Computed lattice parameter a, transverse speed of sound, Young's modulus and bulk modulus, crystals with the half-Heusler structure

This table holds lattice parameter a, transverse speed of sound, Young's modulus and bulk modulus of 10 crystals with the half-Heusler structure, each computed with PBEsol using VASP 6.6.1.

```
crystal  a (Å)  transverse speed of sound (km/s)  Young's modulus (GPa)  bulk modulus (GPa)
TaNiSi   5.611                               2.8                    209               202.7
NbNiSi   5.626                               3.4                    204               192.2
HfRuSi   5.972                               1.9                    102               167.2
ScPdP    5.927                               2.7                    118               131.0
ScNiAs   5.760                               3.5                    187               129.1
LaPtBi   6.863                               1.8                     97                89.0
LiAgS    5.898                               2.2                     61                61.5
LiInSi   6.197                               3.2                    102                55.0
LiAgSe   6.145                               1.9                     51                53.9
LiAlSn   6.381                               2.9                     80                47.7
```

The lattice parameter a is largest for LaPtBi and smallest for TaNiSi, at 6.863 Å and 5.611 Å. In most cases a larger lattice parameter a comes with a lower bulk modulus. LaPtBi and LiAgSe run against this: LaPtBi has the larger lattice parameter a (6.863 Å against 6.145 Å), yet its bulk modulus is higher, 89.0 GPa against 53.9 GPa. Likewise, HfRuSi has a larger lattice parameter a than ScNiAs (5.972 Å against 5.760 Å) while its bulk modulus (167.2 GPa) is higher than that of ScNiAs (129.1 GPa). The 3 crystals that contain nickel have a mean lattice parameter a of 5.666 Å. The others average 6.198 Å.